Calculated values of the band gaps follow for 7 crystals that contain sulfur. The method is PBEsol, and the program is GPAW. Unlike the other columns, the mean atomic mass is fixed by the chemical formula.

```
crystal,structure,band gap (eV),mean atomic mass (u)
SnPb3Te3S,P4/mmm,0.00,144.4
Sn4TeSeS2,C2/m,0.00,93.2
SnSeS,Imma,0.27,76.6
Sc2Ti2S7,C2/m,0.64,37.3
Cd5HgS6,Cm,0.67,79.6
Mg2GeS2O2,Cm,1.04,31.1
Zn3TeS2,Cmc2_1,1.79,64.6
```

For the 3 crystals that contain tin, the band gap averages 0.09 eV, compared with 1.04 eV for all others. A higher mean atomic mass generally goes with a smaller band gap. Cd5HgS6 and SnSeS run against this tendency. Cd5HgS6 has the higher mean atomic mass, 79.6 u against 76.6 u, but its band gap, 0.67 eV, is larger than the 0.27 eV of SnSeS. PBEsol tends to give band gaps below the measured ones.